**Crystals of three elements, formation energy, mean nearest-neighbour distance and band gap from calculation**

Calculations with PBE+D3 in CP2K 2026.2 give the formation energy, mean nearest-neighbour distance and band gap of the 13 crystals of three elements shown in the table.

| crystal | formation energy (eV/atom) | mean nearest-neighbour distance (Å) | band gap (eV) |
|---|---|---|---|
| GaGeSn2 (Cm) | 0.070 | 2.7693 | 0.0 |
| Ag2TeSe (R-3m) | −0.039 | 2.7787 | 0.0 |
| In2B3P5 (Imm2) | −0.088 | 2.1085 | 0.0 |
| In2SbP (P3m1) | −0.146 | 2.6528 | 0.0 |
| Ga3InSb4 (Amm2) | −0.155 | 2.7059 | 0.0 |
| SnSeS (P2_1/m) | −0.372 | 2.6634 | 0.6 |
| LaGa3Ag (I-4m2) | −0.577 | 2.7027 | 0.0 |
| ZnCd4Se5 (Imm2) | −0.656 | 2.5779 | 0.6 |
| GaAlN2 (P4/mmm) | −0.715 | 2.0808 | 0.9 |
| LiAlBr4 (P-4m2) | −1.193 | 2.4989 | 0.5 |
| MgZnCl4 (Cmmm) | −1.504 | 2.4736 | 3.2 |
| LaGaO3 (R-3c) | −2.685 | 2.0831 | 3.3 |
| Lu3GaO6 (R3) | −3.106 | 2.0955 | 3.7 |

Among these crystals the formation energy is highest for GaGeSn2 (0.070 eV/atom) and lowest for Lu3GaO6 (−3.106 eV/atom). In most cases the formation energy is lower where the band gap is larger. SnSeS departs from this: its band gap is larger than that of LiAlBr4 (0.6 eV against 0.5 eV), yet its formation energy is higher (−0.372 eV/atom against −1.193 eV/atom).

Band gaps calculated with PBE+D3 are usually smaller than measured ones.